The table lists the minimum direct gaps of 12 crystals that contain gallium, calculated at the LDA level with Quantum ESPRESSO 7.5. The crystal structures were relaxed beforehand with r2SCAN+D3(BJ). The mean atomic mass is not a computed quantity but follows directly from the chemical formula.

```
crystal    structure  minimum direct gap (eV)  mean atomic mass (u)
GaB5N6         P-62m                     3.74                 17.32
AlGaBN3           Cm                     2.40                 24.92
ZnGa2S4          I-4                     2.23                 47.58
GaBN2           Pmm2                     2.02                 27.14
ZnGa2S4        I-42m                     1.84                 47.58
GaN5O14          I-4                     1.61                 18.19
GaS            P-6m2                     1.51                 50.89
MgGa2SiO6      P-6m2                     1.09                 28.78
Ga2SeS          P3m1                     1.00                 62.62
GaInSe2         P3m1                     0.31                 85.62
Ga8Te3Se5       P3m1                     0.29                 83.46
GaInTeSe         R3m                     0.26                 97.78
```

Crystals with a higher mean atomic mass tend to have a smaller minimum direct gap. This tendency is not without exceptions. Although ZnGa2S4 (I-4) has the higher mean atomic mass (47.58 u against 18.19 u for GaN5O14), its minimum direct gap of 2.23 eV is larger than that of GaN5O14, 1.61 eV. Separating the 3 crystals that contain boron from the rest gives mean minimum direct gap values of 2.72 eV and 1.13 eV, respectively.